Calculations with PBEsol in GPAW 26.7.0 gave the distance to the site's neighbours, change in volume per atom and density of states near the Fermi level of 10 point defects in crystals that contain molybdenum, which are collected in this table.

| crystal | crystal structure | defect | mean distance to neighbours (Å) | change in volume (%) | DOS within 0.4 eV of the Fermi level (states/eV per atom) |
|---|---|---|---|---|---|
| VMoC | I-4m2 | 25% W | 2.0564 | 0.1 | 0.718 |
| Cr3MoB4 | Amm2 | 16.7% W | 2.2766 | 3.2 | 0.610 |
| MoP | WC type | As-doped, cell of 36 atoms | 2.4934 | 0.7 | 0.395 |
| WMo3C4 | P6_3/mmc | S-doped, cell of 32 atoms | 2.3102 | 2.1 | 0.310 |
| MoSiN2 | P3m1 | 25% Sn | 2.0002 | 6.6 | 0.160 |
| Mo3P2C | R32 | 16.7% Ta | 2.4050 | 1.7 | 0.384 |
| CrMoN2 | P6_3/mmc | 25% Ti | 2.1228 | -0.6 | 0.577 |
| WMo2C3 | P-6m2 | 25% Nb | 2.2489 | 1.7 | 0.294 |
| TiMo7 | Cmmm | 3.57% Nb | 2.7295 | 0.5 | 0.579 |
| WMoC2 | Pmm2 | 25% P | 2.3096 | 10.2 | 0.216 |

Where the density of states near the Fermi level was higher, the change in volume per atom was usually smaller. The tendency did not hold for Cr3MoB4 with 16.7% W and As-doped MoP. Cr3MoB4 with 16.7% W had a density of states near the Fermi level of 0.610 states/eV per atom and a change in volume per atom of 3.2 %, while As-doped MoP had 0.395 states/eV per atom and 0.7 %, so the higher density of states near the Fermi level came with the larger change in volume per atom. Of the crystals in the table, VMoC with 25% W had the highest density of states near the Fermi level, at 0.718 states/eV per atom, and MoSiN2 with 25% Sn the lowest, at 0.160 states/eV per atom.